The table below lists the density and volume per atom of 8 crystals that contain magnesium, calculated with PBE in the unnamed code.

```
crystal   structure  density (g/cm³)  volume per atom (Å³)
Mg4S         I4/mcm             0.95                 45.00
Mg3ZrN2      P4/mmm             2.10                 25.28
Mg5NiS6       P-3m1             2.99                 17.23
Mg5Te2       P6/mmm             3.37                 26.55
Mg3Cd2S5     I4/mmm             3.97                 19.18
BaMgSbF      P4/nmm             4.74                 26.51
MgCd2O3      Cmc2_1             5.44                 15.11
MgIn2N2        R-3m             6.25                 14.98
```

MgIn2N2 has the highest density in the table, 6.25 g/cm³, and Mg4S the lowest, 0.95 g/cm³. In most cases, the crystal with the higher density has the smaller volume per atom. An example that does not fit is BaMgSbF, whose density (4.74 g/cm³) is higher than that of Mg5NiS6 (2.99 g/cm³), although its volume per atom (26.51 Å³) is larger than that of Mg5NiS6 (17.23 Å³). BaMgSbF is denser than Mg5NiS6 even though it has the larger volume per atom. The reason is that its atoms are heavier on average, 76 u against 31 u, and density is the mean atomic mass divided by the volume per atom. Mg5Te2 and Mg3ZrN2 are another exception. Mg5Te2 has the higher density (3.37 g/cm³ against 2.10 g/cm³), yet its volume per atom is larger than that of Mg3ZrN2 (26.55 Å³ against 25.28 Å³). The higher density of Mg5Te2 comes from its heavier atoms. The mean atomic mass is 54 u for Mg5Te2 and 32 u for Mg3ZrN2, and this outweighs the larger volume per atom of Mg5Te2, because density is mean atomic mass divided by volume per atom. Splitting the table helps here: 3 crystals contain sulfur, with a mean density of 2.64 g/cm³, while the other crystals average 4.38 g/cm³.